For 10 crystals that contain germanium, the volume per atom, density, band gap and effective hole mass were calculated with vdW-DF-cx, using SIESTA. The results are collected in the table that follows.

```
crystal,structure,volume per atom (Å³),density (g/cm³),band gap (eV),hole mass (mₑ)
MgGeN2,Pna2_1,12.151,4.3,2.55,0.53
ZnGeO2,Cmc2_1,11.668,6.0,1.20,0.60
MgIn2GeN4,I-4,13.976,5.7,0.81,0.30
GeSb2Te3Se,R3m,30.053,6.1,0.31,0.26
GeSnO4,Pmn2_1,11.206,6.3,0.34,2.00
GeSiC2,P-6m2,15.030,3.4,1.21,0.47
MgGeP2,I-42d,22.805,2.9,1.46,0.27
ZnGeO2,P4/nmm,12.897,5.5,1.29,0.93
CaMgGe,half-Heusler,25.730,2.9,0.91,1.02
SiGeO4,Cmmm,8.845,5.2,2.46,1.27
```

Crystals with a larger volume per atom tend, on the whole, to have a smaller effective hole mass. One departure from the rule concerns CaMgGe and MgGeN2. Although CaMgGe has the larger volume per atom (25.730 Å³, compared with 12.151 Å³), its effective hole mass of 1.02 mₑ is larger than the 0.53 mₑ of MgGeN2.

Separating out the 4 crystals that contain oxygen gives an average effective hole mass of 1.20 mₑ for this group and 0.47 mₑ for all others. Of all the entries, GeSnO4 shows the largest effective hole mass and GeSb2Te3Se the smallest: 2.00 mₑ against 0.26 mₑ.